Calculated volume per atom and density of crystals of three elements

For 13 crystals of three elements, the volume per atom and density were calculated with MACE-MPA-0 in MACE 0.3.16 and are given below. The column for mean atomic mass is derived from the formula alone.

```
crystal   structure  mean atomic mass (u)  volume per atom (Å³)  density (g/cm³)
Mg3TeO6         R-3                    30                11.370              4.3
MgCuS2        P-6m2                    38                19.816              3.2
CoNi3Si8       Cmmm                    38                13.271              4.8
VMnP2        Pmn2_1                    42                12.664              5.5
YAlSi          Cmcm                    48                19.563              4.1
LiOsO3         R-3c                    49                10.026              8.1
BiAsO4       I4_1/a                    58                13.207              7.3
CrGaCo2     Heusler                    60                11.733              8.5
MgNi2Sn     Heusler                    65                14.649              7.4
Ba4CdO5        I4/m                    74                20.188              6.1
CuPb2N2      I4/mmm                   101                17.158              9.8
Al6Au5Pd       C2/m                   104                16.968             10.2
InAu2N       P4/mmm                   131                22.820              9.5
```

Al6Au5Pd marks the upper end of the density range with 10.2 g/cm³, and MgCuS2 the lower end with 3.2 g/cm³. Across the table, mean atomic mass and density largely rise together. Ba4CdO5 has a higher mean atomic mass than LiOsO3, 74 u against 49 u, but a lower density, 6.1 g/cm³ against 8.1 g/cm³. This runs against the trend. Ba4CdO5 has the heavier atoms but is the less dense of the two, because they take up more room: 20.188 Å³ per atom against 10.026 Å³ for LiOsO3. Of the entries, 3 contain magnesium. Their mean density is 5.0 g/cm³, compared with 7.4 g/cm³ for the remainder.